Calculations with PBE+rVV10L, carried out in VASP 6.6.1, yielded the densities of states near the Fermi level of the 9 crystals of three elements shown in the table. Prior to these calculations, the structures were relaxed with r2SCAN. The column of mean atomic mass is taken from the formulae and does not depend on the calculations.

| crystal | structure | DOS within 0.2 eV of the Fermi level (states/eV per atom) | mean atomic mass (u) |
|---|---|---|---|
| LuCuSn | P6_3mc | 0.154 | 119 |
| Si2GeSn | P3m1 | 0.199 | 62 |
| ZrSi3Ge4 | Cm | 0.228 | 58 |
| Li2GaAu | F-43m | 0.296 | 70 |
| Zr5Al2C3 | R-3m | 0.302 | 55 |
| K3Au3Bi2 | P-6m2 | 0.335 | 141 |
| TiAl6Ru3 | Amm2 | 0.420 | 51 |
| HfWSi4 | Amm2 | 0.456 | 79 |
| NbWSi4 | Amm2 | 0.562 | 65 |

The density of states near the Fermi level and the mean atomic mass vary largely independently of each other in the table. The highest density of states near the Fermi level in the table is found for NbWSi4 (0.562 states/eV per atom), the lowest for LuCuSn (0.154 states/eV per atom).